### Table of Fermi velocity and density for crystals of space group P-6m2

Using PBEsol in CP2K, we calculate the Fermi velocity and density for each of 8 crystals of space group P-6m2. The table shows the values.

<table>
<tr><th>crystal</th><th>mean Fermi velocity (×10⁵ m/s)</th><th>density (g/cm³)</th></tr>
<tr><td>Ni2BrN</td><td>2.154</td><td>7.20</td></tr>
<tr><td>Pt3Ir</td><td>3.140</td><td>21.65</td></tr>
<tr><td>Ni2AsBr</td><td>3.378</td><td>7.07</td></tr>
<tr><td>TiVC2</td><td>4.319</td><td>4.63</td></tr>
<tr><td>Ag3Ir</td><td>4.869</td><td>13.38</td></tr>
<tr><td>TaNbPC</td><td>4.975</td><td>8.16</td></tr>
<tr><td>TaPbSe2</td><td>5.239</td><td>9.38</td></tr>
<tr><td>LaGePb</td><td>5.668</td><td>8.08</td></tr>
</table>

TiVC2 gives the lowest density we find in this table, 4.63 g/cm³, while Pt3Ir gives the highest density, 21.65 g/cm³. Sorting by Fermi velocity leaves the density without a clear pattern.